### On the maximum zone-centre phonon frequency without LO shift, longitudinal speed of sound and elastic constant C44 of crystals that contain tin

Calculations with PBEsol in CP2K provide the maximum zone-centre phonon frequency without LO shift, longitudinal speed of sound and elastic constant C44 of 18 crystals that contain tin, which are set out in the table below.

```
crystal,structure,"max. phonon at Γ, no LO shift (cm⁻¹)",longitudinal speed of sound (km/s),C44 (GPa)
SnPb4Te5,I4/mmm,109.4,3.2,15
Ti3SnS8,P-4,443.8,3.3,14
SrPtSn3,I4mm,183.0,3.3,13
Ge2SnPb,P-4m2,201.8,3.4,29
PdSn2,fluorite,135.3,3.7,19
SnPbSeS,R3m,182.6,3.8,49
GeSnTeSe,P4/mmm,116.7,4.0,19
SrAlSnH,P3m1,1237.5,4.4,30
Sn2SN,P4/mmm,214.1,4.4,20
GeSnS2,P4/mmm,176.7,4.9,23
TaCoSn,half-Heusler,255.6,5.0,74
SnSb2O6,P-31m,586.2,5.1,36
LiCo2Sn,Heusler,419.7,5.3,89
SnC,zinc blende,534.8,6.0,115
Ba2ZrSnO6,P4/mmm,741.3,6.5,92
Si5Sn,P3m1,482.7,6.6,43
GeSnC6,P-42m,980.7,9.0,194
Si3SnC4,P-43m,764.1,9.3,190
```

Looking across the table, the elastic constant C44 is mostly higher where the longitudinal speed of sound is higher, even if this does not hold for every pair of crystals. The comparison between GeSnS2 and SnPbSeS does not fit this picture. The longitudinal speed of sound of GeSnS2 is 4.9 km/s, higher than the 3.8 km/s of SnPbSeS, but the elastic constant C44 of GeSnS2 is lower, at 23 GPa compared with 49 GPa. Another case runs against the trend. Although the longitudinal speed of sound of GeSnTeSe is higher than that of Ge2SnPb (4.0 km/s versus 3.4 km/s), the elastic constant C44 of GeSnTeSe is lower, at 19 GPa compared with 29 GPa.